Below are 9 crystals of two elements with their minimum direct gap, elastic constant C33 and elastic constant C44. All values were calculated with PBEsol using SIESTA.

| crystal | structure | minimum direct gap (eV) | C33 (GPa) | C44 (GPa) |
|---|---|---|---|---|
| MgO | P4_2/mnm | 3.201 | 201.69 | 44.56 |
| Mg3As2 | P-3m1 | 0.862 | 94.93 | 31.48 |
| HfO2 | rutile | 3.823 | 477.18 | 101.99 |
| CdTe | P6_422 | 0.341 | 78.25 | 20.23 |
| LiCl | wurtzite | 5.756 | 23.24 | 8.34 |
| Na3As | P6_3/mmc | 0.158 | 55.97 | 10.83 |
| Li3Bi | P6_3/mmc | 0.806 | 67.71 | 14.09 |
| SnS2 | I-42d | 1.550 | 37.73 | 16.83 |
| TiO2 | I4_1/amd | 2.406 | 197.80 | 45.62 |

Crystals with a higher elastic constant C33 tend to have a higher elastic constant C44 as well. MgO doesn't follow this tendency: its elastic constant C33 is higher than that of TiO2 (201.69 GPa against 197.80 GPa), yet its elastic constant C44 is lower (44.56 GPa against 45.62 GPa).

The highest elastic constant C44 in the table belongs to HfO2, at 101.99 GPa, and the lowest elastic constant C44 belongs to LiCl, at 8.34 GPa. The mean elastic constant C44 is 64.06 GPa across the 3 crystals that contain oxygen, compared with 16.97 GPa across the others.